Below are calculated band gap and mean nearest-neighbour distance for 11 films that contain cadmium. The calculations used PBE and ran in VASP 6.6.1.

```
crystal              crystal structure                     film  band gap (eV)  mean nearest-neighbour distance (Å)
CdPb3S4(11-20)                    R-3m                    4.2 Å            2.0                               2.6608
Li2MgCd(110)                   Heusler                    4.7 Å            0.0                               2.9532
Mg2Zn3Cd3(111)                       –  10 Å, Zn at the surface            0.0                               2.9592
Cd2TeSe(11-20)                    P3m1                    6.8 Å            1.7                               2.6837
Be2Cd2TeS3(11-20)                 P3m1                    5.9 Å            1.8                               2.2709
Nb2Zn3Cd3(111)                       –   9 Å, Cd at the surface            0.0                               2.6814
HgCdTe2(11-20)                     R3m                    9.4 Å            0.9                               2.8142
CaCd2As2(11-20)                  P-3m1                    6.7 Å            0.2                               2.7681
Zn3Cd2Te3Se2(11-20)                R3m                    6.6 Å            1.6                               2.5766
Mg3Cd(0001)                          –  10 Å, Cd at the surface            0.0                               3.1384
CdTe(11-20)                   wurtzite                   11.6 Å            1.4                               2.8233
```

There is a clear trend. A larger mean nearest-neighbour distance tends to come with a smaller band gap. A few crystals may break it. The tendency does not hold for CdTe(11-20) and Nb2Zn3Cd3(111). With 2.8233 Å against 2.6814 Å, CdTe(11-20) has the larger mean nearest-neighbour distance, but with 1.4 eV against 0.0 eV, its band gap is larger. The mean nearest-neighbour distance ranges from 2.2709 Å for Be2Cd2TeS3(11-20) up to 3.1384 Å for Mg3Cd(0001).